### Minimum direct gap, volume per atom and formation energy of crystals of three elements

Here we have 14 crystals of three elements, and the table gives their minimum direct gap, volume per atom and formation energy as we calculate them with LDA in GPAW 26.7.0.

| crystal | structure | minimum direct gap (eV) | volume per atom (Å³) | formation energy (eV/atom) |
|---|---|---|---|---|
| HfAlAu | half-Heusler | 0.7 | 19.607 | -0.594 |
| GeSiC2 | P-6m2 | 1.5 | 14.261 | 0.651 |
| AlB3P4 | P-43m | 0.9 | 13.428 | -0.228 |
| GaBP2 | P3m1 | 1.0 | 15.484 | -0.126 |
| Mg3ZnS4 | P4/mmm | 1.6 | 16.476 | -1.350 |
| LiGaTe2 | I-42d | 1.8 | 28.190 | -0.592 |
| LiGaO2 | R-3m | 4.2 | 8.736 | -2.279 |
| AlBP2 | P3m1 | 1.3 | 15.483 | -0.217 |
| Si2GeN4 | R3m | 2.6 | 8.720 | -0.987 |
| InAlSb2 | R3m | 0.4 | 30.646 | -0.114 |
| BaNaP | P-62m | 0.7 | 26.730 | -0.833 |
| MgGeO3 | P4mm | 2.6 | 10.977 | -2.181 |
| SiSeS | P3m1 | 1.4 | 19.012 | -0.528 |
| CaAl2C2 | P-3m1 | 1.9 | 12.530 | -0.288 |

When the minimum direct gap goes up, the volume per atom mostly goes down. LiGaTe2 breaks this: its minimum direct gap is 1.8 eV against 0.9 eV for AlB3P4, so it has the larger minimum direct gap, yet its volume per atom of 28.190 Å³ is larger than the 13.428 Å³ of AlB3P4. InAlSb2 has the largest volume per atom in the table, 30.646 Å³, and Si2GeN4 has the smallest, 8.720 Å³.

Compared with measurement, LDA usually gives slightly smaller volumes and therefore slightly higher densities.